## Table: work function and density of states near the Fermi level of films with (010) faces

Below are 18 films with (010) faces. For each one, the table gives work function and density of states near the Fermi level. The values come from PW91 calculations in GPAW. These calculations start from structures relaxed with PBE.

| crystal | crystal structure | film | work function (eV) | DOS within 0.2 eV of the Fermi level (states/eV per atom) |
|---|---|---|---|---|
| BaPb(010) | Cmcm | 6.5 Å | 2.0 | 0.282 |
| Ba2InBi(010) | Amm2 | 5.3 Å | 2.4 | 1.542 |
| ZrTiSi2(010) | Pmn2_1 | 6.8 Å | 2.8 | 0.574 |
| TiSi(010) | – | 13 Å, Ti at the surface | 3.6 | 0.668 |
| Ti2TaSi3(010) | – | 13 Å, Ta at the surface | 3.9 | 0.683 |
| Ti2SiGe(010) | C2/m | 7.3 Å | 4.0 | 0.797 |
| TiAl2(010) | Cmmm | 12.1 Å | 4.3 | 0.484 |
| NbMoAs2(010) | P2_1/m | 6.9 Å | 4.3 | 0.668 |
| GaAlSb2(010) | Cm | 11.2 Å | 4.3 | 0.301 |
| W3Si5Ge(010) | Fmm2 | 20.7 Å | 4.4 | 0.384 |
| Ta3CN2(010) | Amm2 | 4.6 Å | 4.4 | 1.067 |
| HfTiSi4(010) | Amm2 | 3.6 Å | 4.5 | 0.901 |
| ZrHfCo4Si4(010) | C2/m | 7.5 Å | 4.6 | 1.052 |
| CoCuSi2(010) | Pmn2_1 | 10.4 Å | 4.6 | 0.425 |
| NiPtSiGe(010) | P2_1/m | 7.2 Å | 4.8 | 0.555 |
| PtSi(010) | Pnma | 3.6 Å | 5.0 | 0.605 |
| ZnCuS2(010) | Pmc2_1 | 19.5 Å | 5.7 | 0.706 |
| TiIrO4(010) | Cmmm | 6.5 Å | 6.3 | 0.646 |

The work function ranges from 2.0 eV for BaPb(010) to 6.3 eV for TiIrO4(010). Sorting by density of states near the Fermi level gives no clear order in work function. The two look unrelated in this set.